**Computed formation energy, maximum zone-centre phonon frequency without LO shift and density of states near the Fermi level of crystals that contain gold**

The table below lists formation energy, maximum zone-centre phonon frequency without LO shift and density of states near the Fermi level for 6 crystals that contain gold. These are calculated values, obtained with PBE using CP2K 2026.2.

```
crystal           formation energy (eV/atom)  max. phonon at Γ, no LO shift (cm⁻¹)  DOS within 0.2 eV of the Fermi level (states/eV per atom)
GaAuTe2 (R3m)                        -0.1731                                   195                                                        0.3
CuAuSn2 (P-6m2)                      -0.0639                                   208                                                        0.4
Li4Au (R-3m)                         -0.1583                                   351                                                        0.4
NiAuSi4 (P4/mmm)                     -0.0204                                   336                                                        0.4
AuSn2Sb (P-3m1)                       0.0012                                   115                                                        0.5
Au2PbSb2 (Cmcm)                       0.2232                                   211                                                        0.5
```

Au2PbSb2 has the highest formation energy, at 0.2232 eV/atom, while GaAuTe2 has the lowest, at -0.1731 eV/atom. On the whole, the formation energy rises along with the density of states near the Fermi level: where the density of states near the Fermi level is higher, the formation energy is usually higher too.